This table holds shear modulus, minimum optical phonon frequency, maximum zone-centre phonon frequency without LO shift and transverse speed of sound of 12 crystals of three elements. Each value is a PBEsol result from VASP 6.6.1.

```
crystal      structure  shear modulus (GPa)  min. optical phonon at Γ (cm⁻¹)  max. phonon at Γ, no LO shift (cm⁻¹)  transverse speed of sound (km/s)
Rb3NbO8          I-42m                14.60                            33.04                                 913.3                              1.91
AlGa3Se6            R3                24.29                            59.24                                 284.0                              2.08
AlGa4Sb5         I-4m2                30.75                            40.82                                 329.6                              2.41
HfPtSi    half-Heusler                71.39                           184.59                                 264.2                              2.43
CaMoO4        I4_1/amd                27.59                            69.53                                 926.0                              2.71
Ga4As3N          P-43m                43.82                            84.34                                 434.7                              2.81
Al4Sb3P          P-43m                31.82                            65.26                                 362.6                              2.86
BaSr3O4          Pm-3m                51.96                            82.25                                 291.5                              3.11
Hf3InN4          Pm-3m               120.80                           122.74                                 473.9                              3.11
MgSnN2            P3m1                56.89                           126.48                                 658.2                              3.37
AlGaO3             R-3               117.27                           177.45                                 703.0                              4.72
CrMoC2           P-3m1               242.01                           250.25                                 732.5                              5.60
```

Mostly, the shear modulus is higher in crystals whose transverse speed of sound is higher. Against the trend, Al4Sb3P has a higher transverse speed of sound than HfPtSi, 2.86 km/s against 2.43 km/s, and a shear modulus that is lower, 31.82 GPa against 71.39 GPa. 5.60 km/s for CrMoC2 is the highest transverse speed of sound listed. The lowest is 1.91 km/s, for Rb3NbO8.